## Computed density and volume per atom across crystals of space group P4/mmm

Here we look at 11 crystals of space group P4/mmm. Their density and volume per atom were calculated in VASP 6.6.1 with r2SCAN, and the table below shows the results. Keep in mind that the mean atomic mass needs no calculation at all: the formula alone determines it. Calculations of this kind do not show whether all of these crystals can actually be made, and some of them exist only on paper.

\begin{tabular}{lrrr}
\hline
crystal & mean atomic mass (u) & density (g/cm³) & volume per atom (Å³) \\
\hline
HfTaIr6 & 189.09 & 20.8 & 15.1 \\
CuSn & 91.13 & 8.2 & 18.4 \\
NaSnBi2 & 139.91 & 8.0 & 28.9 \\
Nb4TlO5F & 61.36 & 7.6 & 13.4 \\
RbLaTa2O7 & 63.48 & 6.8 & 15.4 \\
Ti3NbN4 & 36.57 & 6.1 & 10.0 \\
TiTaAl5Co & 52.83 & 5.9 & 14.9 \\
NaNb4O5F & 44.87 & 5.8 & 12.9 \\
Ba2SeS & 96.42 & 4.5 & 35.4 \\
CaZnF4 & 30.24 & 4.2 & 11.9 \\
Al2AsP & 39.96 & 3.9 & 17.1 \\
\hline
\end{tabular}

As a rule, though not without exceptions, the crystals whose mean atomic mass is higher are also those whose volume per atom is larger. Contrary to this tendency, HfTaIr6 has a higher mean atomic mass than CuSn (189.09 u against 91.13 u), while its volume per atom is smaller (15.1 Å³ against 18.4 Å³). Grouping the crystals gives the following means for the volume per atom: 12.1 Å³ for the 3 that contain niobium, and 19.6 Å³ for the remainder.